For 9 point defects in crystals that contain oxygen, the distance to the site's neighbours and change in volume per atom were calculated with PBEsol using Quantum ESPRESSO 7.5, and the results are given below.

```json
[
  {"crystal": "WSnO5", "crystal structure": "C2", "defect": "Al-doped, cell of 28 atoms", "mean distance to neighbours (Å)": 1.9338, "change in volume (%)": -2.67},
  {"crystal": "Ta3VO10", "crystal structure": "Amm2", "defect": "10% N", "mean distance to neighbours (Å)": 1.9598, "change in volume (%)": 4.00},
  {"crystal": "CO2", "crystal structure": "P4_12_12", "defect": "12.5% Sb", "mean distance to neighbours (Å)": 2.0069, "change in volume (%)": 20.08},
  {"crystal": "Ag2O", "crystal structure": "Pn-3m", "defect": "H-doped, cell of 24 atoms", "mean distance to neighbours (Å)": 1.8623, "change in volume (%)": -6.32},
  {"crystal": "MgZn4CdO6", "crystal structure": "P3m1", "defect": "16.7% N", "mean distance to neighbours (Å)": 1.9968, "change in volume (%)": -0.17},
  {"crystal": "GeO2", "crystal structure": "P4_2/mnm", "defect": "25% F, −1.6% biaxial strain in the (001) plane", "mean distance to neighbours (Å)": 2.0601, "change in volume (%)": 10.54},
  {"crystal": "SrCu2O2", "crystal structure": "I4_1/amd", "defect": "25% Cd", "mean distance to neighbours (Å)": 2.2719, "change in volume (%)": 14.91},
  {"crystal": "SiO2", "crystal structure": "C2", "defect": "N-doped, cell of 36 atoms", "mean distance to neighbours (Å)": 1.6793, "change in volume (%)": 0.76},
  {"crystal": "WO3", "crystal structure": "P4/ncc", "defect": "In-doped, cell of 32 atoms", "mean distance to neighbours (Å)": 2.0571, "change in volume (%)": 6.06}
]
```

The distance to the site's neighbours and the change in volume per atom tend to rise together: a larger distance to the site's neighbours usually goes with a larger change in volume per atom. Al-doped WSnO5 goes against this tendency: its distance to the site's neighbours is larger than that of N-doped SiO2 (1.9338 Å against 1.6793 Å), yet its change in volume per atom is smaller (-2.67 % against 0.76 %).